For 10 point defects in crystals that contain zirconium we calculated the maximum shift of a host atom, outward shift of the neighbours and defect formation energy with SevenNet-l3i5, using SevenNet 0.13.0, and collected the results in the table below.

| crystal | crystal structure | defect | max. shift of a host atom (Å) | mean outward shift of neighbours (Å) | defect formation energy (eV) |
|---|---|---|---|---|---|
| ZrHfCd2O6 | R3 | Cd vacancy (site 1 of 2), cell of 29 atoms | 0.26 | 0.194 | 4.15 |
| Zr3PbO4F6 | Fm-3m | F vacancy, cell of 27 atoms | 0.18 | 0.082 | 4.57 |
| ZrTaN2 | P-6m2 | Ta vacancy, cell of 35 atoms | 0.09 | 0.075 | 3.17 |
| Zr2CuSb3 | P-4m2 | Sb vacancy (5-fold site), cell of 23 atoms | 0.07 | 0.036 | 2.02 |
| ZrMn2 | cubic Laves | Mn vacancy, cell of 23 atoms | 0.08 | 0.015 | 1.65 |
| ZrHf3N4 | I4/mmm | N vacancy (next to 4 Hf and 2 Zr), cell of 31 atoms | 0.04 | -0.010 | 3.11 |
| MgZrHf2 | Pmm2 | Hf vacancy (site 3 of 4), cell of 23 atoms | 0.07 | -0.017 | 1.90 |
| Zr3HfO8 | Amm2 | O vacancy (site 1 of 6), cell of 23 atoms | 0.20 | -0.058 | 6.08 |
| ZrHf3O8 | Pmm2 | O vacancy (site 5 of 6), cell of 23 atoms | 0.11 | -0.092 | 5.87 |
| ZrHfCrN3 | P3m1 | Cr-on-Zr antisite, cell of 24 atoms | 0.17 | -0.099 | 2.37 |

Of the crystals listed, the O vacancy in Zr3HfO8 has the highest defect formation energy (6.08 eV) and the Mn vacancy in ZrMn2 the lowest (1.65 eV). Across the table, a larger maximum shift of a host atom tends to go with a higher defect formation energy.

The Mn vacancy in ZrMn2 and the N vacancy in ZrHf3N4 are an example where the tendency fails: the maximum shift of a host atom of the Mn vacancy in ZrMn2 is larger (0.08 Å against 0.04 Å), and still its defect formation energy, 1.65 eV, is lower than the 3.11 eV found for the N vacancy in ZrHf3N4. The mean defect formation energy is 5.17 eV among the 4 crystals that contain oxygen and 2.37 eV among the others.